**Films with (11-20) faces that contain phosphorus with their calculated electron affinity and band gap**

Listed are 9 films with (11-20) faces that contain phosphorus and their electron affinity and band gap. The calculations used PBEsol and were carried out in Quantum ESPRESSO.

```
crystal            crystal structure   film  electron affinity (eV)  band gap (eV)
Al5As4P(11-20)                   R3m  6.0 Å                     5.2            0.2
AlGaIn3P5(11-20)                 R3m  6.1 Å                     4.8            0.5
Al3As2P(11-20)                  P3m1  9.9 Å                     4.7            0.7
AlTlAsP(11-20)                  P3m1  6.2 Å                     4.6            0.8
GaInBP3(11-20)                  P3m1  7.5 Å                     4.3            0.9
Ga3In2As4P(11-20)                R3m  8.2 Å                     4.0            1.0
AlGaPN(11-20)                   P3m1  8.6 Å                     3.9            1.1
Al2AsP(11-20)                    R3m  7.9 Å                     4.4            1.2
Al4GaP5(11-20)                   R3m  7.7 Å                     4.4            1.2
```

As a rule here, the electron affinity is smaller in crystals whose band gap is larger. Not every crystal fits. Al2AsP(11-20) has the larger band gap (1.2 eV, against 1.0 eV for Ga3In2As4P(11-20)) but the larger electron affinity (4.4 eV, against 4.0 eV).